On the electron affinity, ionisation energy and minimum direct gap of films that contain germanium

Each of the 13 films that contain germanium in the table has been treated with PBE in SIESTA, and the electron affinity, ionisation energy and minimum direct gap given there are the results of these calculations.

```
crystal,crystal structure,film,electron affinity (eV),ionisation energy (eV),minimum direct gap (eV)
CaGa2GeTe(11-20),P6_3mc,8.5 Å,3.515,3.83,0.319
GeSn(110),zinc blende,"8.8 Å, H-capped",3.859,4.49,0.633
Ge2BiSbTe5(010),Cm,12.3 Å,3.912,4.59,0.682
BeGeAs2(11-20),R3m,7.7 Å,4.612,4.98,0.685
GeTe(11-20),–,"13 Å, Ge at the surface",3.905,4.61,0.748
ZrGeO4(100),Cmmm,13.2 Å,6.639,7.57,0.928
Si3GeSn2(100),Imm2,"6.2 Å, H-capped",3.598,4.56,0.962
GeSnO4(010),P2_1/c,5.0 Å,6.237,7.45,1.222
Ge4Sn(100),C2/m,"6.1 Å, H-capped",3.506,4.75,1.241
Si2GeSnC2(010),Cm,3.4 Å,3.619,4.89,1.406
GeO2(001),C2/m,19.2 Å,5.985,7.22,1.425
HfGeO4(100),Cmmm,6.5 Å,6.441,7.89,1.453
Si3Ge(001),Cmcm,"3.9 Å, H-capped",2.894,5.08,2.189
```

A larger minimum direct gap generally goes along with a higher ionisation energy in this table. A comparison of Si2GeSnC2(010) with ZrGeO4(100) runs the other way. With 1.406 eV against 0.928 eV, the minimum direct gap of Si2GeSnC2(010) is larger, while its ionisation energy, 4.89 eV against 7.57 eV, is lower. No crystal in the table exceeds Si3Ge(001) in minimum direct gap (2.189 eV), and none falls below CaGa2GeTe(11-20) (0.319 eV). The 3 crystals that contain tellurium have a mean minimum direct gap of 0.583 eV, compared with 1.214 eV for the rest. Consider Si2GeSnC2(010) and GeO2(001). Their minimum direct gap is practically the same, 1.406 eV against 1.425 eV, but their ionisation energy is not, at 4.89 eV against 7.22 eV.